# Longitudinal speed of sound, estimated Vickers hardness and formation energy calculated for crystals of space group Pm that contain antimony

Using CP2K 2026.2, the longitudinal speed of sound, estimated Vickers hardness and formation energy were calculated at the LDA level for 7 crystals of space group Pm that contain antimony, and the values are summarised in the following table.

```
crystal,longitudinal speed of sound (km/s),estimated Vickers hardness (GPa),formation energy (eV/atom)
Al2GaInSb4,4.263,4.43,-0.144
Al2Ga2SbP3,6.005,7.02,-0.410
Al2Ga2SbAs3,5.102,6.20,-0.341
AlGa2InSb4,4.159,4.59,-0.141
Al3GaSb2As2,5.003,5.47,-0.288
Al3GaSb4,4.599,4.84,-0.174
Al2GaInSb2As2,4.584,4.98,-0.238
```

At -0.141 eV/atom, the formation energy of AlGa2InSb4 is the highest in the set. The lowest value, -0.410 eV/atom, belongs to Al2Ga2SbP3. In general, the estimated Vickers hardness tends to be lower where the formation energy is higher. The comparison of AlGa2InSb4 with Al2GaInSb4 runs counter to this trend. Although AlGa2InSb4 has the higher formation energy of the two (-0.141 eV/atom against -0.144 eV/atom), its estimated Vickers hardness is higher (4.59 GPa against 4.43 GPa).